Density and mean nearest-neighbour distance of crystals of four elements

Here are 14 crystals of four elements. We calculated their density and mean nearest-neighbour distance with MACE-MPA-0, using MACE. Don't count the mean atomic mass as a result. It comes from the formula alone.

\begin{tabular}{lrrrr}
\hline
crystal & structure & density (g/cm³) & mean nearest-neighbour distance (Å) & mean atomic mass (u) \\
\hline
Na2GeTeO6 & R3 & 4.53 & 2.0128 & 34 \\
VCoNiSi6 & I4mm & 4.48 & 2.3354 & 37 \\
TiAl2PbO6 & R32 & 6.35 & 1.9249 & 41 \\
AlFe2BiO6 & R3 & 6.41 & 2.0010 & 44 \\
Ti2MoSnS8 & C2/m & 3.76 & 2.4551 & 47 \\
Co2NiPtB4 & Pm & 9.94 & 1.9808 & 52 \\
HfNb3S4O4 & Cmmm & 5.55 & 2.2106 & 54 \\
ZnBeTeS & Cm & 4.60 & 2.2850 & 59 \\
BaZr2PbO6 & Pmm2 & 6.74 & 2.2154 & 62 \\
Al4Ni2IrRu & Pmm2 & 8.35 & 2.5196 & 65 \\
CdSiSbN & P3m1 & 5.30 & 2.0824 & 69 \\
GaIn4As2P3 & Cm & 4.79 & 2.5701 & 77 \\
Ti4FeCoIr2 & R-3m & 10.02 & 2.6279 & 86 \\
Al2In2Sb3As & Cmm2 & 4.83 & 2.6372 & 90 \\
\hline
\end{tabular}

For the mean nearest-neighbour distance, the two ends are Al2In2Sb3As at 2.6372 Å and TiAl2PbO6 at 1.9249 Å. Put the mean nearest-neighbour distance next to the mean atomic mass. Mostly, when one goes up, so does the other. But look at Ti2MoSnS8 and CdSiSbN. Ti2MoSnS8 has the larger mean nearest-neighbour distance, 2.4551 Å against 2.0824 Å. Yet its mean atomic mass is lower: 47 u against 69 u.

One thing to keep in mind. These calculations do not tell us whether every one of these crystals can be made. Some exist only on paper.